# Calculated volume per atom and formation energy: crystals that contain gadolinium

Below are volume per atom and formation energy for 18 crystals that contain gadolinium. The values were computed with SevenNet-0, using SevenNet 0.13.0. Mean atomic mass is fixed by the formula and is not a calculated quantity.

```json
[
  {"crystal": "Gd2AuSb4 (P-4m2)", "volume per atom (Å³)": 27.163, "formation energy (eV/atom)": -0.7424, "mean atomic mass (u)": 142.6},
  {"crystal": "Gd2AuSn4 (P-4m2)", "volume per atom (Å³)": 26.906, "formation energy (eV/atom)": -0.5885, "mean atomic mass (u)": 140.9},
  {"crystal": "Gd2AuAs4 (P-4m2)", "volume per atom (Å³)": 22.257, "formation energy (eV/atom)": -0.8864, "mean atomic mass (u)": 115.9},
  {"crystal": "Gd3ZnC (Pm-3m)", "volume per atom (Å³)": 23.996, "formation energy (eV/atom)": -0.3302, "mean atomic mass (u)": 109.8},
  {"crystal": "Gd2SiGe (Amm2)", "volume per atom (Å³)": 23.065, "formation energy (eV/atom)": -0.8575, "mean atomic mass (u)": 103.8},
  {"crystal": "GdP (rock salt)", "volume per atom (Å³)": 23.468, "formation energy (eV/atom)": -1.6284, "mean atomic mass (u)": 94.1},
  {"crystal": "GdNi2 (cubic Laves)", "volume per atom (Å³)": 15.517, "formation energy (eV/atom)": -0.4045, "mean atomic mass (u)": 91.5},
  {"crystal": "GdN (rock salt)", "volume per atom (Å³)": 15.608, "formation energy (eV/atom)": -1.6058, "mean atomic mass (u)": 85.6},
  {"crystal": "CeGd3O4 (Amm2)", "volume per atom (Å³)": 19.483, "formation energy (eV/atom)": -2.7468, "mean atomic mass (u)": 84.5},
  {"crystal": "GdNi5 (P6/mmm)", "volume per atom (Å³)": 13.616, "formation energy (eV/atom)": -0.3265, "mean atomic mass (u)": 75.1},
  {"crystal": "GdMn2AlAs (I4mm)", "volume per atom (Å³)": 16.752, "formation energy (eV/atom)": -0.5046, "mean atomic mass (u)": 73.8},
  {"crystal": "GdY2Fe9 (R3m)", "volume per atom (Å³)": 15.242, "formation energy (eV/atom)": -0.1329, "mean atomic mass (u)": 69.8},
  {"crystal": "KGdS2 (R-3m)", "volume per atom (Å³)": 26.889, "formation energy (eV/atom)": -1.9001, "mean atomic mass (u)": 65.1},
  {"crystal": "GdYIn2O6 (Cm)", "volume per atom (Å³)": 14.772, "formation energy (eV/atom)": -2.4936, "mean atomic mass (u)": 57.2},
  {"crystal": "GdGaO3 (R-3c)", "volume per atom (Å³)": 11.560, "formation energy (eV/atom)": -2.6624, "mean atomic mass (u)": 55.0},
  {"crystal": "GdScO3 (P3m1)", "volume per atom (Å³)": 12.983, "formation energy (eV/atom)": -3.4391, "mean atomic mass (u)": 50.0},
  {"crystal": "LaGdAs2O8 (I-4m2)", "volume per atom (Å³)": 14.737, "formation energy (eV/atom)": -2.3908, "mean atomic mass (u)": 47.8},
  {"crystal": "GdB12 (Fm-3m)", "volume per atom (Å³)": 8.165, "formation energy (eV/atom)": -0.2881, "mean atomic mass (u)": 22.1}
]
```

- The table shows a tendency toward a larger volume per atom in crystals with a higher mean atomic mass.
- Against the tendency: mean atomic mass 91.5 u for GdNi2 and 65.1 u for KGdS2, volume per atom 15.517 Å³ and 26.889 Å³. The volume per atom of GdNi2 is thus smaller despite its higher mean atomic mass.
- The volume per atom of Gd2AuSb4, 27.163 Å³, is the largest in the table. That of GdB12, 8.165 Å³, is the smallest.

Whether each crystal can be synthesized is not established by these calculations, and some are known only on paper.